The distance to the site's neighbours and change in volume per atom of 6 point defects in crystals that contain aluminium were obtained from LAK calculations run in VASP 6.6.1, and the results are tabulated here.

| crystal | crystal structure | defect | mean distance to neighbours (Å) | change in volume (%) |
|---|---|---|---|---|
| LaAl2Ru2B | P4/mmm | Cu-doped, cell of 24 atoms | 2.109 | -0.14 |
| Al2Pt | antifluorite | 25% Zn | 2.604 | 0.46 |
| Al2GaB2N5 | R3m | 20% C | 1.577 | 2.69 |
| AlGa2InSb4 | Pm | Pb-doped, cell of 32 atoms | 2.989 | 1.59 |
| AlGa4InAs6 | P3m1 | 16.7% S | 2.470 | 0.16 |
| NbAl6W | P4/mmm | 8.33% Zn | 2.782 | -0.32 |

No crystal in the table had a distance to the site's neighbours above that of Pb-doped AlGa2InSb4, which was 2.989 Å, or below that of Al2GaB2N5 with 20% C, which was 1.577 Å. Sorting the crystals by distance to the site's neighbours did not bring the changes in volume per atom into any clear order.